**Progress table: minimum direct gap, mean nearest-neighbour distance and layer spacing of sheets that contain molybdenum**

So far I have finished 8 sheets that contain molybdenum. The table shows their minimum direct gap, mean nearest-neighbour distance and layer spacing, all calculated with PBE+D3(BJ) in the unnamed code.

| crystal | form | minimum direct gap (eV) | mean nearest-neighbour distance (Å) | layer spacing (Å) |
|---|---|---|---|---|
| MoTeSe | 4 layers | 1.3 | 2.60 | 6.563 |
| MoSe2 | 4 layers | 1.5 | 2.53 | 6.375 |
| WMoSe3S | 2 layers | 1.2 | 2.47 | 6.330 |
| MoSeS | 3 layers | 1.3 | 2.44 | 6.226 |
| W4MoS10 | 2 layers | 1.6 | 2.41 | 6.054 |
| WMoS4 | 4 layers | 1.5 | 2.40 | 6.031 |
| NbReMoS6 | 3 layers | 1.1 | 2.40 | 6.039 |
| Re2WMo2S10 | 2 layers | 0.4 | 2.38 | 6.016 |

MoTeSe comes out with the largest mean nearest-neighbour distance in the table, 2.60 Å, while the smallest mean nearest-neighbour distance, 2.38 Å, belongs to Re2WMo2S10. On the whole, a larger mean nearest-neighbour distance is mostly found in the crystals whose layer spacing is larger.